# Crystals that contain oxygen: computed refractive index at 193 nm, reflectance at 589 nm and median optical transition energy

Below you find the refractive index at 193 nm, reflectance at 589 nm and median optical transition energy for 9 crystals that contain oxygen. The numbers are calculated values. We used r2SCAN (shifted to the HSE06 gap) in VASP.

```
crystal	structure	refractive index at 193 nm	reflectance at 589 nm (%)	median optical transition energy (eV)
Mn3WO6	R-3	2.40	18.88	7.3
ZrSnPb2O6	P4/mmm	2.53	16.97	7.2
TiNiO3	R-3	2.28	15.88	8.2
Ba2ZrTiO6	P4/mmm	2.21	14.34	9.2
CaNbVO6	Cm	2.62	13.75	8.1
CaWO4	I4_1/a	3.03	11.20	10.1
SrSiO3	cubic perovskite	2.07	9.20	13.7
BaHfN2O8	P-3m1	2.18	7.45	11.9
Li8GeSnO8	Amm2	1.92	6.64	11.6
```

In most cases a higher median optical transition energy goes with a lower refractive index at 193 nm. Take CaWO4 and Mn3WO6. The median optical transition energy of CaWO4 is higher, 10.1 eV against 7.3 eV. But its refractive index at 193 nm is higher, 3.03 against 2.40.